## Calculated change in volume per atom and distance to the site's neighbours of point defects in crystals that contain carbon

We compute the change in volume per atom and distance to the site's neighbours of 10 point defects in crystals that contain carbon with PET-OMat-S, using UPET, and collect the results in the table below.

| crystal | crystal structure | defect | change in volume (%) | mean distance to neighbours (Å) |
|---|---|---|---|---|
| Hf2TiC3 | P-3m1 | V-doped, cell of 24 atoms | −1.05 | 2.1902 |
| Ta2Mo2CN3 | P3m1 | 12.5% W | 0.17 | 2.2004 |
| Hf2TiNbC4 | C2/m | B-doped, cell of 32 atoms | 0.64 | 2.3069 |
| NbSiC2 | R3m | 14.3% Al | 1.17 | 2.0694 |
| Ti2Ta2NbC5 | C2/m | 20% B | 1.64 | 2.2484 |
| Ge7C | P3m1 | 3.57% Bi | 2.99 | 2.6814 |
| Zr3C2 | R3m | 12.5% Si | 4.21 | 2.5275 |
| ZrTiC2 | R-3m | 12.5% P | 5.57 | 2.4128 |
| HfTiCN | Pm | 25% Cl | 5.81 | 2.4355 |
| Ta3NbC3 | R3m | 16.7% Sn | 6.63 | 2.6996 |

Ta3NbC3 with 16.7% Sn has the largest distance to the site's neighbours in the table (2.6996 Å), and NbSiC2 with 14.3% Al has the smallest distance to the site's neighbours (2.0694 Å). A larger change in volume per atom mostly goes with a larger distance to the site's neighbours in this set. NbSiC2 with 14.3% Al and Ta2Mo2CN3 with 12.5% W illustrate a departure: the change in volume per atom is 1.17 % for NbSiC2 with 14.3% Al and 0.17 % for Ta2Mo2CN3 with 12.5% W, but the distance to the site's neighbours of NbSiC2 with 14.3% Al (2.0694 Å) is smaller than that of Ta2Mo2CN3 with 12.5% W (2.2004 Å).